### Computed band gaps, crystals with the zinc-blende structure

The table gives band gaps for 12 crystals with the zinc-blende structure, calculated with PBE0 in PySCF. Relaxation of the structures was done first, with PBEsol. Mean atomic mass is taken from the formula rather than calculated.

| crystal | band gap (eV) | mean atomic mass (u) |
|---|---|---|
| LiBr | 6.932 | 43.42 |
| BN | 6.638 | 12.41 |
| AlN | 5.272 | 20.49 |
| ScN | 4.394 | 29.48 |
| GaN | 3.577 | 41.87 |
| AgBr | 2.655 | 93.89 |
| BAs | 2.573 | 42.87 |
| CuBr | 2.388 | 71.72 |
| BSb | 1.985 | 66.28 |
| TiC | 1.768 | 29.94 |
| HfC | 1.600 | 95.25 |
| AuBr | 0.000 | 138.44 |

Broadly, as the band gap rises here, the mean atomic mass falls. AgBr and TiC are an exception. The band gap of AgBr, 2.655 eV, exceeds that of TiC, 1.768 eV, yet the mean atomic mass of AgBr is higher: 93.89 u against 29.94 u.

LiBr is another exception. It has the larger band gap (6.932 eV against 4.394 eV for ScN), yet its mean atomic mass is higher, at 43.42 u against 29.48 u. The band gap decreases step by step in BN 6.638 eV, AlN 5.272 eV, GaN 3.577 eV, a series in which one element descends one group. Among the crystals, the 4 that contain nitrogen average 4.970 eV in band gap. The others average 2.488 eV. The band gap ranges from 0.000 eV for AuBr to 6.932 eV for LiBr.